# Calculated elastic constant C11 and longitudinal speed of sound for crystals of three elements

The table summarizes the elastic constant C11 and longitudinal speed of sound computed for 7 crystals of three elements, using the rVV10 method as implemented in the unnamed code.

```
crystal          C11 (GPa)  longitudinal speed of sound (km/s)
Co3IrSi4 (R3)       332.36                                6.31
TiInP2 (P4/mmm)     183.80                                5.66
YInP2 (P4/mmm)      131.98                                5.10
Ge4SeS3 (R3m)        92.39                                4.05
ZnPbS2 (P6_3mc)      73.84                                3.45
Ga4BiSb3 (I4mm)      53.24                                2.55
Na2ReCl6 (R-3)       27.07                                2.84
```

With 6.31 km/s, the longitudinal speed of sound of Co3IrSi4 is the highest in the set. The lowest longitudinal speed of sound, 2.55 km/s, is calculated for Ga4BiSb3. In most cases, the elastic constant C11 is higher where the longitudinal speed of sound is higher. An exception is provided by Na2ReCl6 and Ga4BiSb3: Na2ReCl6 has the higher longitudinal speed of sound (2.84 km/s against 2.55 km/s), yet its elastic constant C11 is lower (27.07 GPa against 53.24 GPa).